This data set holds 19 crystals of four elements with their volume per atom, formation energy, density and maximum zone-centre phonon frequency without LO shift, all calculated with MACE-MPA-0 using MACE 0.3.16.

```
crystal       structure  volume per atom (Å³)  formation energy (eV/atom)  density (g/cm³)  max. phonon at Γ, no LO shift (cm⁻¹)
Ba3TiSn2O9       P4/mmm                  14.1                     -2.6154            6.600                                   649
RbLiSO4            P6_3                  15.8                     -2.0604            2.829                                  1115
Mg2ZnCdSe4        I-42m                  27.0                     -0.9602            4.175                                   261
Mg5PbTe5Se         P3m1                  35.3                     -0.8314            4.095                                   271
Ti3Co2NiSi3        Amm2                  13.0                     -0.8014            5.723                                   407
Y4AlGaAs6          P3m1                  30.6                     -0.7510            4.075                                   325
InCuSO             Pmm2                  17.8                     -0.7158            5.288                                   442
ZnCd2Se2S         I-4m2                  26.7                     -0.6620            4.986                                   253
ZnCd2HgS4            Pm                  24.8                     -0.5440            5.182                                   285
Cd3SnSe2S2         P3m1                  29.8                     -0.5259            4.727                                   252
Cd2Pb3SeS4          R3m                  25.0                     -0.5198            7.009                                   254
In4Se2SBr            Cm                  30.8                     -0.4516            4.918                                   270
Zn3Sn2Se4S           Cm                  23.6                     -0.4133            5.500                                   267
CdHgAsCl           P3m1                  31.5                     -0.2946            5.587                                   195
AlInSbP             R3m                  27.4                     -0.2371            4.460                                   410
Ag2Au3Pt4Sn3      P-3m1                  18.5                     -0.1727           14.564                                   149
AuPdSn6Bi2           C2                  26.6                     -0.1324            8.950                                   128
FeCoNi5Pd        P4/mmm                  11.7                     -0.0116            9.128                                   251
Hg5Te2SeS2         I4mm                  25.7                      0.0069            9.059                                   167
```

The maximum zone-centre phonon frequency without LO shift ranged from 128 cm⁻¹ for AuPdSn6Bi2 to 1115 cm⁻¹ for RbLiSO4. A higher maximum zone-centre phonon frequency without LO shift tended to go with a lower formation energy in this table. Not every pair followed it. AlInSbP had a higher maximum zone-centre phonon frequency without LO shift than Mg2ZnCdSe4 (410 cm⁻¹ against 261 cm⁻¹), but a formation energy of -0.2371 eV/atom, which was higher than the -0.9602 eV/atom of Mg2ZnCdSe4. The mean maximum zone-centre phonon frequency without LO shift was 735 cm⁻¹ for the 3 crystals that contain oxygen and 259 cm⁻¹ for the rest.